### Films with (110) faces and their calculated maximum atomic spin moment and mean nearest-neighbour distance

The table lists the maximum atomic spin moment and mean nearest-neighbour distance of 20 films with (110) faces. All values were calculated with PBEsol in the unnamed plane-wave code.

```
crystal,crystal structure,film,max. spin moment of an atom (μB),mean nearest-neighbour distance (Å)
Ni3Pd(110),–,"8 Å, Pd at the surface",0.79,2.440
EuB6(110),Pm-3m,14.6 Å,6.64,1.848
LiMnPd2(110),Heusler,8.5 Å,3.98,2.571
NiMoO4(110),Cmcm,9.4 Å,1.58,1.777
Cr3Te4(110),C2/m,11.2 Å,3.24,2.651
VCo2Sn(110),Heusler,4.2 Å,0.00,2.336
Ni(110),fcc,18.4 Å,0.79,2.413
La2Co3(110),Cmce,4.3 Å,1.58,2.552
Mn5Zn2Al3Co10(110),–,"10 Å, Zn at the surface",2.97,2.389
Fe5Co2Ni3(110),P2/m,6.4 Å,2.86,2.378
TiAu(110),Pmma,3.6 Å,1.11,2.663
Al2CoAg(110),P4/mmm,6.0 Å,0.39,2.515
Fe3Sn(110),Fm-3m,8.4 Å,2.58,2.480
TaCrO4(110),I4_1md,4.6 Å,2.24,1.865
MnAlCo2(110),Heusler,8.0 Å,3.01,2.389
TaAlCo2(110),Heusler,6.2 Å,0.04,2.469
AlFe(110),–,"8 Å, Al at the surface",1.95,2.475
Fe2Co3Ni(110),Pmm2,8.1 Å,2.74,2.411
Mn2FeCoPd2Si2(110),–,"8 Å, Co at the surface",3.69,2.428
MnFeNiPt(110),P4mm,7.6 Å,3.93,2.465
```

Among these crystals, the mean nearest-neighbour distance is largest for TiAu(110) (2.663 Å). It is smallest for NiMoO4(110) (1.777 Å). In this table, the maximum atomic spin moment and the mean nearest-neighbour distance show no clear relation.